Crystals of space group C2/m that contain oxygen: maximum atomic spin moments

The table lists the maximum atomic spin moments of 12 crystals of space group C2/m that contain oxygen, calculated with r2SCAN in VASP. Structural relaxation preceded these calculations and was performed with PBE+U. Values of the mean atomic mass were not calculated but follow from the composition stated in the formula.

```
crystal,max. spin moment of an atom (μB),mean atomic mass (u)
MnZn2Cr3O8,3.8,33.55
YV4Ag3O12,0.8,40.41
V2Cd2O7,0.0,39.88
NbNi5O8,1.7,36.74
RbLaMnO3,4.3,54.55
FeNi2Ag3O6,4.0,49.40
Sr3Fe2MoO9,4.1,40.97
Rb2Nb4Cr2O13,3.6,40.69
Rb2Fe2O3F2,3.9,40.96
LiV3Zn2O8,1.7,29.89
Sr2Cr4O9F2,2.2,33.25
Sr2Mn2CuO5,4.3,42.87
```

Although their mean atomic mass is almost equal, 40.41 u for YV4Ag3O12 and 40.96 u for Rb2Fe2O3F2, the two differ clearly in maximum atomic spin moment: 0.8 μB against 3.9 μB. The table shows a tendency for the maximum atomic spin moment to rise with the mean atomic mass.

Contrary to this tendency, the maximum atomic spin moment of YV4Ag3O12 (0.8 μB) is smaller than that of MnZn2Cr3O8 (3.8 μB), even though the mean atomic mass of YV4Ag3O12 (40.41 u) is higher than that of MnZn2Cr3O8 (33.55 u). V2Cd2O7 and Sr2Cr4O9F2 also run counter to the tendency. Although V2Cd2O7 has the higher mean atomic mass, at 39.88 u compared with 33.25 u, its maximum atomic spin moment of 0.0 μB is smaller than the 2.2 μB of Sr2Cr4O9F2.